Survey of elastic constant C11, lattice parameter c, elastic constant C12 and volume per atom across crystals of the CdI2 type

We consider 14 crystals of the CdI2 type. Their elastic constant C11, lattice parameter c, elastic constant C12 and volume per atom were computed in UPET 0.3.1 at the PET-OMat-S+D3(BJ) level and are listed below.

```
crystal  C11 (GPa)  c (Å)  C12 (GPa)  volume per atom (Å³)
MgBr2         67.0  6.237       19.6                  26.3
VI2           66.1  6.465       15.6                  30.6
SiO2         517.4  4.458      119.9                   9.3
MgI2          51.5  6.821       12.3                  33.5
HfS2         138.9  5.727       29.7                  21.5
ZrS2         126.8  5.704       28.8                  21.8
HfSe2        123.7  6.059       27.6                  24.3
SiSe2        141.6  6.125       38.0                  21.4
ZrSe2        111.7  6.031       23.6                  24.4
SnS2         133.8  5.815       35.8                  22.6
VBr2          75.5  5.991       18.3                  24.7
SnSe2        107.9  6.024       34.3                  25.7
VCl2          78.2  5.557       10.0                  20.8
SiS2         186.8  5.812       42.4                  18.0
```

The elastic constant C12 and the elastic constant C11 tend to rise together. Where the elastic constant C12 is higher, the elastic constant C11 is mostly higher too. Not every pair follows this. MgBr2 has an elastic constant C12 of 19.6 GPa, and VCl2 one of 10.0 GPa. The elastic constant C11 of MgBr2 is lower, however, at 67.0 GPa compared with 78.2 GPa. Another exception appears when SnSe2 is compared with ZrS2. SnSe2 has a higher elastic constant C12 (34.3 GPa against 28.8 GPa). Its elastic constant C11 is still lower (107.9 GPa against 126.8 GPa).